### Calculated band gaps for crystals of space group Pmn2_1

Here are 8 crystals of space group Pmn2_1 with their band gaps. The values come from TPSS calculations run in VASP. Before these calculations, the structures had been relaxed with PBEsol, which is another method. The mean atomic mass isn't a calculated result. It follows directly from the formula.

```
crystal,mean atomic mass (u),band gap (eV)
Zr2SiGe,70.8,0.000
Li3PO4,14.5,6.324
AlInAsP,61.9,1.073
Li3SbO4,25.8,2.936
CoRuSiGe,65.2,0.000
ZrMoO5,38.2,1.009
Li3AsO4,20.0,4.666
Li3BiO4,36.7,1.514
```

There is a general tendency for the mean atomic mass to be lower where the band gap is larger, with some exceptions. AlInAsP doesn't fit that tendency. Its band gap is larger than that of ZrMoO5 (1.073 eV against 1.009 eV), yet its mean atomic mass is higher (61.9 u against 38.2 u). Taking the 4 crystals that contain lithium as one group, their mean band gap is 3.860 eV, while the other crystals average 0.520 eV.